Calculations with the unnamed code at the PBEsol level yielded the work function, density of states near the Fermi level and surface energy reported below for 18 films that contain selenium.

```
crystal          crystal structure    film  work function (eV)  DOS within 0.2 eV of the Fermi level (states/eV per atom)  surface energy (J/m²)
Ni3Se4(001)                   C2/m   5.3 Å                 5.2                                                      0.820                   0.84
NiSbSe(001)                  P2_13   6.0 Å                 4.6                                                      0.748                   0.66
Co2W2SeC(100)               Pmn2_1   7.6 Å                 4.8                                                      0.846                   1.56
PdSe2(100)                    Pa-3  15.8 Å                 4.9                                                      0.561                   0.37
Co3Se4(001)                   C2/m  10.6 Å                 5.0                                                      0.908                   1.28
ZrVSe4(010)                     Pc  19.0 Å                 5.2                                                      0.379                   0.96
TaNbSe8(100)                  P422  11.8 Å                 5.3                                                      0.406                   0.17
Cu2GeSe2S(100)                Imm2  11.7 Å                 5.2                                                      0.433                   0.41
Sc5As4Se(110)                 I4/m   6.0 Å                 3.9                                                      0.379                   1.30
Cu3SbSe4(100)                I-42m   5.6 Å                 5.2                                                      0.466                   0.54
TiSnSe(11-20)                 P3m1   6.7 Å                 4.3                                                      0.793                   0.82
Zr4HfSe10(0001)               R-3m  15.0 Å                 4.9                                                      0.296                   0.68
TlCu2Se2(100)               I4/mmm   5.7 Å                 5.2                                                      0.523                   0.44
Cd2SeS(100)                 P4/nmm  10.0 Å                 4.6                                                      0.090                   0.63
PdAsSe(110)                  P2_13   8.6 Å                 5.1                                                      0.437                   0.88
LaSe(110)                rock salt  12.8 Å                 2.4                                                      0.612                   1.00
KNi2Se2(100)                I4/mmm   3.9 Å                 4.4                                                      0.787                   0.40
Mn2TeSe(11-20)                 R3m   6.3 Å                 5.0                                                      0.578                   0.39
```

No systematic connection between the density of states near the Fermi level and the surface energy is apparent in these data.